### Table of effective hole mass and electronic permittivity for crystals that contain silicon

The effective hole mass and electronic permittivity shown for these 11 crystals that contain silicon come from PBEsol calculations run in VASP.

| crystal | structure | hole mass (mₑ) | electronic relative permittivity |
|---|---|---|---|
| TaIrSi | half-Heusler | 0.685 | 17.712 |
| Si4GeC5 | I-4 | 0.468 | 7.286 |
| HfSi5N8 | R-3m | 0.614 | 6.269 |
| HfTiSi2O8 | I-4m2 | 2.101 | 4.859 |
| Si2SnCO8 | Immm | 1.676 | 4.785 |
| SnSiO4 | P-4m2 | 1.488 | 4.681 |
| LuNbSi2O8 | I-4m2 | 2.332 | 4.463 |
| ZrHfSi2O8 | I-4 | 1.444 | 4.462 |
| ScTaSi2O8 | I-4m2 | 2.463 | 4.393 |
| SiGe2SnO8 | P2/m | 1.401 | 4.258 |
| TiSi2O6 | C2 | 2.721 | 2.885 |

Where the electronic permittivity is higher, the effective hole mass is usually smaller. Compared with SiGe2SnO8, HfTiSi2O8 has the higher electronic permittivity (4.859 against 4.258) and still the larger effective hole mass (2.101 mₑ against 1.401 mₑ). A further exception: Si2SnCO8 has a higher electronic permittivity than ZrHfSi2O8 (4.785 against 4.462), while the effective hole mass of Si2SnCO8 (1.676 mₑ) is larger than that of ZrHfSi2O8 (1.444 mₑ).